The 6 crystals of space group P3m1 in the table below were calculated with PBEsol in the unnamed plane-wave code, and for each we give the elastic constant C12 and electron mean free path at 300 K.

```
crystal,C12 (GPa),electron mean free path at 300 K (nm)
AlNiRh,123,10.13
InAuPdSb,101,9.04
ZrHfNb2N4,169,4.24
AuPdSnSb,97,8.38
V3WSi2C2,140,3.82
NiAuPdSn,127,8.13
```

As a rule, though not a strict one, the elastic constant C12 decreases as the electron mean free path at 300 K increases. Compare AlNiRh and AuPdSnSb. AlNiRh has the longer electron mean free path at 300 K, 10.13 nm against 8.38 nm, yet the elastic constant C12 of AlNiRh, at 123 GPa, is higher than the 97 GPa of AuPdSnSb. Looking at the electron mean free path at 300 K, the largest value belongs to AlNiRh (10.13 nm) and the smallest to V3WSi2C2 (3.82 nm).